Values of maximum atomic spin moment and maximum gap near the Fermi level are given for 8 point defects in crystals that contain yttrium. All were obtained from TPSS calculations performed with VASP. The structures used here had been relaxed previously with a separate method, r2SCAN.

| crystal | crystal structure | defect | max. spin moment of an atom (μB) | max. gap near the Fermi level (eV) |
|---|---|---|---|---|
| YSc2In3N6 | Cm | Sc vacancy (site 1 of 2), cell of 23 atoms | 0.3 | 0.525 |
| YTaO4 | P2/c | 12.5% N | 0.5 | 2.270 |
| YInO3 | R32 | In vacancy, cell of 29 atoms | 0.4 | 2.295 |
| Y2TaNbO8 | C2 | Y vacancy (site 1 of 2), cell of 23 atoms | 0.5 | 2.480 |
| YVO4 | I4_1/a | W-doped, cell of 24 atoms | 0.4 | 2.801 |
| YAlO3 | R-3c | 16.7% N | 0.5 | 3.126 |
| YNbO4 | P2/c | Zr-doped, cell of 24 atoms | 0.7 | 3.182 |
| LuYTa2O8 | P2 | Ti-doped, cell of 24 atoms | 0.1 | 3.658 |

The largest and smallest values of the maximum atomic spin moment are those of Zr-doped YNbO4 (0.7 μB) and Ti-doped LuYTa2O8 (0.1 μB). In this table the maximum atomic spin moment and the maximum gap near the Fermi level show no clear relation.